## Calculated density and volume per atom of crystals of space group P4/nmm

Calculations with SevenNet-0 in SevenNet 0.13.0 give the density and volume per atom of the 14 crystals of space group P4/nmm listed in the table below. Unlike the other columns, the mean atomic mass is not calculated but follows from the formula alone.

```
crystal     density (g/cm³)  volume per atom (Å³)  mean atomic mass (u)
SnPbSe2               6.902                 29.10                   121
BaZnSbF               5.814                 24.52                    86
YBrO                  4.391                 23.30                    62
SrCu2Sb2              6.698                 22.72                    92
CaCu2Sn2              6.237                 21.54                    81
LaFeSi                6.147                 20.06                    74
LaCuSeO               6.726                 18.36                    74
ZrCoAs                7.136                 17.46                    75
NbNiSi                6.369                 15.62                    60
BaNaHfBiO6            7.207                 14.83                    64
IrRu                 17.200                 14.16                   147
NiPdGe                9.479                 13.88                    79
LiPd2BiO4             7.554                 13.54                    62
TaMoN                12.817                 12.56                    97
```

Crystals with a larger volume per atom tend to have a lower density, though the rule is not without exceptions. Compare SnPbSe2 with LaFeSi. The volume per atom is 29.10 Å³ for SnPbSe2 and 20.06 Å³ for LaFeSi, so that of SnPbSe2 is larger. Even so, the density of SnPbSe2, 6.902 g/cm³, is higher than that of LaFeSi, 6.147 g/cm³. The atoms of SnPbSe2 take up more room than those of LaFeSi, yet SnPbSe2 is denser. The explanation is that its atoms are heavier on average, at 121 u against 74 u, and since density is mean atomic mass over volume per atom, the mass wins. The density spans a range from 4.391 g/cm³ for YBrO up to 17.200 g/cm³ for IrRu.